### Calculated bulk modulus and maximum zone-centre phonon frequency without LO shift of crystals of space group P3m1

The table below gives bulk modulus and maximum zone-centre phonon frequency without LO shift for 15 crystals of space group P3m1. All values were obtained from PBE calculations carried out in VASP 6.6.1.

| crystal | bulk modulus (GPa) | max. phonon at Γ, no LO shift (cm⁻¹) |
|---|---|---|
| Zn5CdSe2S4 | 62.2 | 324 |
| InBSbAs | 61.8 | 563 |
| Zn2BeHgS4 | 66.0 | 579 |
| Cd4Hg2Se5S | 45.2 | 243 |
| AlInB2N4 | 207.3 | 1126 |
| MgZn2HgS4 | 60.0 | 368 |
| ScAlAs2 | 58.2 | 318 |
| AlGaBi2 | 37.0 | 267 |
| InBAsN | 109.0 | 887 |
| BaZn2TeC | 49.9 | 500 |
| MgZn2CdS4 | 61.0 | 370 |
| ZnCd2HgSe4 | 46.0 | 206 |
| HgCdTe2 | 34.5 | 131 |
| Ga2InAs2P | 58.8 | 312 |
| Cd4TeSeS2 | 45.1 | 271 |

- The bulk modulus ranges from 34.5 GPa for HgCdTe2 to 207.3 GPa for AlInB2N4.
- A higher maximum zone-centre phonon frequency without LO shift is mostly accompanied by a higher bulk modulus in this set, though not in every case.
- BaZn2TeC runs against this trend. Its maximum zone-centre phonon frequency without LO shift is higher than that of Zn5CdSe2S4 (500 cm⁻¹ against 324 cm⁻¹), yet its bulk modulus is lower (49.9 GPa against 62.2 GPa).
- Taking only the 3 crystals that contain boron, the mean bulk modulus comes to 126.0 GPa. Over all other entries it is 52.0 GPa.